### Table of minimum direct gaps for crystals of three elements

The table holds calculated minimum direct gaps. It covers 14 crystals of three elements. The method is G0W0@PBE, and the program is VASP. Before these calculations, all structures had been relaxed with r2SCAN. The mean atomic mass is derived from the formula, not from the calculations.

| crystal | structure | minimum direct gap (eV) | mean atomic mass (u) |
|---|---|---|---|
| SiGeO4 | I4_1md | 5.7 | 27.45 |
| TiGeO4 | Cmmm | 2.8 | 30.75 |
| CoAsS | P2_13 | 1.4 | 55.30 |
| TiZnO3 | R-3 | 4.8 | 32.25 |
| VIrSi | half-Heusler | 1.7 | 90.42 |
| GaIn3S6 | R3 | 1.2 | 60.65 |
| AlGa4As5 | I-4 | 1.6 | 68.05 |
| Si2GeO6 | C2 | 8.2 | 24.98 |
| Cd2SeS | P-4m2 | 1.4 | 83.96 |
| SnSiO4 | Pmmm | 3.8 | 35.13 |
| ScTaO4 | P2_1 | 4.7 | 48.32 |
| BaTiF6 | R-3m | 8.3 | 37.40 |
| ScAl3N4 | Pm-3m | 3.5 | 22.74 |
| Ge6Te5Se | Cm | 0.8 | 96.06 |

- The minimum direct gap ranges from 0.8 eV for Ge6Te5Se to 8.3 eV for BaTiF6.
- A larger minimum direct gap tends to go with a lower mean atomic mass.
- BaTiF6 and ScAl3N4 run against this tendency. The minimum direct gap of BaTiF6 is larger, at 8.3 eV against 3.5 eV. Yet its mean atomic mass is higher, at 37.40 u against 22.74 u.
- The mean minimum direct gap is 1.3 eV for the 3 crystals that contain sulfur. For the remaining crystals it is 4.2 eV.